The table lists the mean nearest-neighbour distance and work function of 8 films with (111) faces that contain iridium, calculated with PBEsol in GPAW.

```
crystal	crystal structure	film	mean nearest-neighbour distance (Å)	work function (eV)
Al2Ir3Si4(111)	–	10 Å, Al at the surface	2.4133	4.079
Ti2Al3Ir3(111)	–	9 Å, Ir at the surface	2.5748	4.552
ScTiIr6(111)	–	9 Å, Ti at the surface	2.6405	5.008
LiScIr6(111)	–	9 Å, Li at the surface	2.6559	4.840
HfTaIr6(111)	–	9 Å, Ta at the surface	2.6660	5.199
Ir(111)	fcc	11.1 Å	2.6767	5.653
LaScIr6(111)	–	9 Å, La at the surface	2.7063	2.802
HfIr3(111)	–	9 Å, Hf at the surface	2.7182	4.907
```

The extremes of the work function were 5.653 eV for Ir(111) and 2.802 eV for LaScIr6(111). No clear relation between the mean nearest-neighbour distance and the work function was found in this table. The crystals LaScIr6(111) and HfIr3(111) had nearly the same mean nearest-neighbour distance (2.7063 Å and 2.7182 Å) but clearly different values of work function (2.802 eV and 4.907 eV).